Crystals that contain zirconium: elastic constant C33, Poisson's ratio and Young's modulus

For 20 crystals that contain zirconium, the elastic constant C33, Poisson's ratio and Young's modulus were calculated with r2SCAN using VASP 6.6.1, and the results are collected in the table below.

| crystal | structure | C33 (GPa) | Poisson's ratio | Young's modulus (GPa) |
|---|---|---|---|---|
| ZrHfC2 | P4/mmm | 503.6 | 0.196 | 440 |
| Zr2CN | P4/mmm | 523.4 | 0.201 | 446 |
| ZrTaC2 | P-3m1 | 535.1 | 0.206 | 499 |
| ZrTiCN | P4/mmm | 495.7 | 0.208 | 455 |
| ZrSiS | P4/nmm | 205.6 | 0.213 | 229 |
| ZrMoC2 | P4/mmm | 619.0 | 0.227 | 457 |
| Zr2BC | P4/mmm | 400.0 | 0.235 | 307 |
| Ba2ZrTiO6 | P4/mmm | 316.8 | 0.239 | 271 |
| ZrHfN2 | P4/mmm | 591.5 | 0.253 | 410 |
| ZrAl | P4/mmm | 154.9 | 0.265 | 154 |
| ZrAlC2 | P4/mmm | 314.9 | 0.269 | 274 |
| BaZr2PbO6 | P4/mmm | 324.1 | 0.270 | 231 |
| ZrSeO | P4/nmm | 183.5 | 0.274 | 205 |
| ZrTiPb2O6 | P4/mmm | 326.5 | 0.280 | 242 |
| ZrSiSe4 | I4_1/amd | 193.2 | 0.292 | 89 |
| ZrSiO4 | I4_1/amd | 480.3 | 0.296 | 278 |
| ZrSiGeSnO8 | I-4m2 | 462.1 | 0.305 | 244 |
| MgZrN2 | P3m1 | 357.0 | 0.316 | 197 |
| Zr3Pd5 | P4/mmm | 264.1 | 0.359 | 135 |
| ZrH2 | I4/mmm | 166.2 | 0.408 | 77 |

- The Young's modulus and the elastic constant C33 broadly rise together: entries whose Young's modulus is higher mostly have an elastic constant C33 that is higher too.
- One departure from the trend involves ZrAlC2 and MgZrN2. The Young's modulus is 274 GPa for ZrAlC2 and 197 GPa for MgZrN2, whereas the elastic constant C33 is 314.9 GPa and 357.0 GPa respectively, so the elastic constant C33 of ZrAlC2 is lower despite its higher Young's modulus.
- Likewise, ZrTiCN has a higher Young's modulus than ZrHfN2 (455 GPa and 410 GPa respectively), whereas its elastic constant C33, at 495.7 GPa, is lower than that of ZrHfN2, at 591.5 GPa.
- The Young's modulus ranges from 77 GPa for ZrH2 up to 499 GPa for ZrTaC2.
- The 7 crystals that contain carbon have a mean Young's modulus of 411 GPa, against 212 GPa for the rest.

Whether every one of these crystals can actually be made is not something these calculations show. Some are known only on paper.